This table gives the mean nearest-neighbour distance, band gap and density of 11 crystals of space group P4/mmm that contain oxygen as calculated with r2SCAN+rVV10 in VASP. Unlike the other columns, the mean atomic mass needs no calculation. It is fixed by the chemical formula.

| crystal | mean atomic mass (u) | mean nearest-neighbour distance (Å) | band gap (eV) | density (g/cm³) |
|---|---|---|---|---|
| BaSrZr2O6 | 50 | 2.248 | 3.79 | 5.8 |
| SrTi2PbO6 | 49 | 2.115 | 2.30 | 6.7 |
| MgO | 20 | 1.976 | 2.23 | 2.2 |
| NbFePb2O6 | 66 | 2.116 | 0.00 | 8.6 |
| Sr2HfTaO6 | 63 | 2.187 | 0.00 | 7.8 |
| SrCdO2 | 58 | 2.310 | 0.00 | 6.2 |
| MgAl2PbO6 | 38 | 1.986 | 0.00 | 6.3 |
| KScRu2O6 | 38 | 2.063 | 0.00 | 5.6 |
| InAgO | 80 | 2.274 | 0.00 | 7.7 |
| SrCuO2 | 46 | 2.115 | 0.00 | 5.8 |
| Sr2HfNbO6 | 54 | 2.205 | 0.00 | 6.6 |

Of all crystals in the table, NbFePb2O6 has the highest density, at 8.6 g/cm³, and MgO the lowest, at 2.2 g/cm³. As a rule, where the density is higher, the mean atomic mass is higher too. Compare SrTi2PbO6 with SrCdO2: although SrTi2PbO6 has the higher density, 6.7 g/cm³ as opposed to 6.2 g/cm³, its mean atomic mass (49 u) is lower than that of SrCdO2 (58 u). Why is SrCdO2 less dense than SrTi2PbO6 when its atoms are heavier? They take up more room, at 15.63 Å³ per atom against 11.98 Å³.